# Point defects in crystals that contain tellurium, computed defect formation energy and maximum gap near the Fermi level

The table lists the defect formation energy and maximum gap near the Fermi level of 11 point defects in crystals that contain tellurium, calculated with r2SCAN in GPAW.

```
crystal      crystal structure                                             defect  defect formation energy (eV)  max. gap near the Fermi level (eV)
Y2TeO2                  I4/mmm                        O vacancy, cell of 24 atoms                          6.81                               0.810
Cd5Te2SeS2                 R3m   Se-on-S antisite (site 1 of 2), cell of 30 atoms                          0.01                               0.464
ZnCdTeSe                    Cm  Zn-on-Cd antisite (site 2 of 3), cell of 24 atoms                          0.03                               0.600
Cd6TeSe5                    Cm         Se vacancy (site 5 of 5), cell of 23 atoms                          3.18                               1.108
SnPb4Te3Se2                R3m         Pb vacancy (site 2 of 4), cell of 29 atoms                          1.81                               0.990
Ge2TeSe                   P3m1         Ge vacancy (site 6 of 6), cell of 35 atoms                          0.55                               0.633
Ge4Te3Se                    Pm  Se-on-Te antisite (site 1 of 2), cell of 32 atoms                         −0.24                               0.550
Al4TeSeS2                    –                Te vacancy, sheet, cell of 31 atoms                          2.26                               1.461
CaTeO4                  I4_1/a                        O vacancy, cell of 23 atoms                          1.41                               2.822
GeSb2Te2Se2                  –  Te vacancy (3-fold site), sheet, cell of 27 atoms                          1.34                               0.655
Zn4Te2SeS                P-42m                 Te-on-S antisite, cell of 32 atoms                          0.63                               1.568
```

Where the defect formation energy is higher, the maximum gap near the Fermi level is usually larger too. One case against the trend: for the O vacancy in Y2TeO2 the defect formation energy is 6.81 eV and the maximum gap near the Fermi level is 0.810 eV, for the O vacancy in CaTeO4 the defect formation energy is 1.41 eV and the maximum gap near the Fermi level is 2.822 eV. The higher defect formation energy here comes with the smaller maximum gap near the Fermi level. The Pb vacancy in SnPb4Te3Se2 and the Te-on-S antisite in Zn4Te2SeS also go against the tendency. The defect formation energy of the Pb vacancy in SnPb4Te3Se2 is higher (1.81 eV vs. 0.63 eV), but its maximum gap near the Fermi level (0.990 eV) is smaller than that of the Te-on-S antisite in Zn4Te2SeS (1.568 eV). Range of the maximum gap near the Fermi level: from 0.464 eV for the Se-on-S antisite in Cd5Te2SeS2 to 2.822 eV for the O vacancy in CaTeO4. Neutral defects only. The reference for exchanged atoms is the pure elements.